# Crystals of space group P-3m1: density and volume per atom

This screening covers 10 crystals of space group P-3m1. For each crystal, the density and volume per atom were computed at the r2SCAN level using VASP.

| crystal | density (g/cm³) | volume per atom (Å³) |
|---|---|---|
| In2Au9Sn | 15.7 | 18.638 |
| Cu5Au3Sb8 | 9.4 | 20.893 |
| HfTiVN3 | 8.9 | 9.951 |
| Ba3Ta2CoO9 | 7.9 | 13.639 |
| La3Cd2Hg | 7.8 | 30.057 |
| Nb4Cr2C3 | 7.3 | 12.851 |
| AlGa2N3 | 6.4 | 9.026 |
| ScGa2InSe6 | 5.2 | 24.898 |
| Ti6C5N | 5.0 | 10.061 |
| Si5Sn | 3.3 | 22.046 |

The volume per atom of La3Cd2Hg is the largest in this set, at 30.057 Å³. At the other end, AlGa2N3 has a volume per atom of 9.026 Å³. The data give no sign of a systematic connection between volume per atom and density. The relation used here is simple. Density equals the mean atomic mass in u divided by the volume per atom in Å³, times 1.6605 for a result in g/cm³. The 3 crystals that contain nitrogen have a mean volume per atom of 9.679 Å³. For the others, the mean is 20.432 Å³.